Computed minimum direct gaps of crystals that contain carbon

The table lists 12 crystals that contain carbon with their minimum direct gaps. We calculated these values with HSEsol, using VASP 6.6.1. We used structures relaxed previously with PBE. We list the mean atomic mass for reference. It derives from the formula, not from the calculations.

| crystal | structure | minimum direct gap (eV) | mean atomic mass (u) |
|---|---|---|---|
| GeCO4 | C2 | 4.460 | 24.77 |
| Na4PbTeC | R3m | 1.725 | 62.68 |
| Al4C3 | R-3m | 2.888 | 20.57 |
| VTlC2 | R3m | 1.085 | 69.84 |
| SrC2 | I4/mmm | 3.721 | 37.21 |
| BaCd2TeC | P3m1 | 0.522 | 100.35 |
| CoCO3 | R-3c | 4.631 | 23.79 |
| GeC2O6 | C222 | 5.798 | 21.41 |
| SnC | P6_3mc | 1.539 | 65.36 |
| SiCO4 | I-4 | 9.078 | 17.35 |
| MnCO3 | R-3c | 5.462 | 22.99 |
| Sc2CS | P3m1 | 2.119 | 33.50 |

SiCO4 has the largest minimum direct gap in the table, at 9.078 eV. BaCd2TeC has the smallest, at 0.522 eV. A higher mean atomic mass usually goes with a smaller minimum direct gap in this set. The trend does not hold for CoCO3 and Al4C3. CoCO3 has a mean atomic mass of 23.79 u, which is higher than the 20.57 u of Al4C3. Its minimum direct gap of 4.631 eV is still larger than the 2.888 eV of Al4C3.